This data set lists the effective hole mass and mean nearest-neighbour distance of 14 crystals of space group C2. All values were calculated with PBE in the unnamed plane-wave code.

```
crystal        hole mass (mₑ)  mean nearest-neighbour distance (Å)
Zr2HfTiSi4O16           1.578                                1.738
ScInGe2O7               1.527                                1.833
NaLi3Al4O8              2.745                                1.843
Ge3SnF8                 1.573                                1.941
Ga3In2N5                0.172                                2.014
YAl4GaN6                0.558                                2.023
YScAl3GaN6              0.493                                2.071
Sn3Se2O4                2.260                                2.096
YSc3AlGaN6              0.488                                2.116
Y3ScAl2N6               0.430                                2.172
Si4Se7S                 1.090                                2.273
Al7InAs2P6              0.308                                2.410
Al3In2As5               0.164                                2.518
Hg4GeSnSe8              0.145                                2.562
```

The largest mean nearest-neighbour distance in the table belongs to Hg4GeSnSe8 (2.562 Å), and the smallest to Zr2HfTiSi4O16 (1.738 Å). Sorting the table by effective hole mass shows that the mean nearest-neighbour distance is mostly smaller where the effective hole mass is larger, though not in every case. Si4Se7S and Ga3In2N5 go against this tendency. The effective hole mass of Si4Se7S is larger (1.090 mₑ compared with 0.172 mₑ), but its mean nearest-neighbour distance, at 2.273 Å, is larger than the 2.014 Å of Ga3In2N5.